For this comparison I took 9 crystals of space group P3m1 and calculated their lattice parameter a, formation energy, minimum direct gap and effective electron mass with r2SCAN+D3(BJ), using GPAW 26.7.0.

| crystal | a (Å) | formation energy (eV/atom) | minimum direct gap (eV) | electron mass (mₑ) |
|---|---|---|---|---|
| BiTeI | 4.360 | -0.534 | 1.51 | 0.355 |
| MgCdPI | 4.348 | -0.607 | 0.84 | 0.121 |
| Al3Sb2As | 4.232 | -0.321 | 0.93 | 0.144 |
| In4TeSe2S | 4.051 | -0.614 | 0.65 | 0.122 |
| Al3As2P | 3.953 | -0.641 | 2.79 | 0.320 |
| AlGaInP3 | 3.951 | -0.508 | 1.59 | 0.158 |
| ScAlSe3 | 3.852 | -1.475 | 1.86 | 0.594 |
| Ga7InSe8 | 3.787 | -0.675 | 1.28 | 0.142 |
| ZrHfS4 | 3.652 | -1.894 | 1.86 | 0.724 |

The largest effective electron mass in the table belongs to ZrHfS4, at 0.724 mₑ, and the smallest to MgCdPI, at 0.121 mₑ. Crystals with a larger minimum direct gap mostly turn out to have a larger effective electron mass as well. Al3As2P and ScAlSe3 break the pattern. With 2.79 eV, Al3As2P has the larger minimum direct gap (against 1.86 eV for ScAlSe3), while its effective electron mass of 0.320 mₑ is smaller than the 0.594 mₑ of ScAlSe3. Splitting the table in two, I get a mean effective electron mass of 0.141 mₑ for the 3 crystals that contain indium and of 0.376 mₑ for the rest.